Table of computed Fermi velocity and formation energy for crystals that contain silver

Listed below are 10 crystals that contain silver together with their Fermi velocity and formation energy. These quantities were computed with r2SCAN+SOC, and the calculations were run in the unnamed code.

\begin{tabular}{lrrr}
\hline
crystal & structure & mean Fermi velocity (×10⁵ m/s) & formation energy (eV/atom) \\
\hline
AgAu & Pmmn & 11.679 & -0.06 \\
MgAgSn & half-Heusler & 9.908 & -0.15 \\
Ag3Pd & Cu3Au type & 9.718 & -0.07 \\
Ag3Pt & Cu3Au type & 8.572 & 0.00 \\
AgPt & Pmmn & 7.554 & -0.02 \\
AgPtBi2 & P-3m1 & 6.108 & -0.07 \\
AgInTe2 & R-3m & 5.137 & -0.26 \\
AgPd & Pmmn & 4.676 & -0.05 \\
AgRu2W & Heusler & 3.222 & 0.36 \\
Ti2AlAg & P3m1 & 2.858 & -0.10 \\
\hline
\end{tabular}

Of all the entries, AgAu shows the highest Fermi velocity (11.679 ×10⁵ m/s), while Ti2AlAg shows the lowest Fermi velocity (2.858 ×10⁵ m/s). Within this table, the Fermi velocity and the formation energy show no clear relation to each other.